Here I collect 7 crystals that contain phosphorus and give their bulk modulus and elastic constant C13, each calculated with r2SCAN+D3(BJ)-ATM using the unnamed code.

```
crystal,structure,bulk modulus (GPa),C13 (GPa)
AlBPN,P3m1,179.03,59
GaBPN,P3m1,174.18,50
Al2PN,R3m,124.52,63
AlP,wurtzite,92.54,46
AlGa2As2P,P3m1,80.34,38
Al2InSbP2,P3m1,70.51,38
Ga3Sb2P,I-4m2,63.99,45
```

As a tendency, the elastic constant C13 and the bulk modulus rise together in this table. The tendency does not hold for Ga3Sb2P and AlGa2As2P. The elastic constant C13 of Ga3Sb2P is 45 GPa and that of AlGa2As2P is 38 GPa, but the bulk modulus of Ga3Sb2P, 63.99 GPa, is lower than the 80.34 GPa of AlGa2As2P. The 3 crystals that contain nitrogen have a mean bulk modulus of 159.24 GPa, the others one of 76.84 GPa. Of all the crystals here, AlBPN has the highest bulk modulus (179.03 GPa), while Ga3Sb2P has the lowest (63.99 GPa).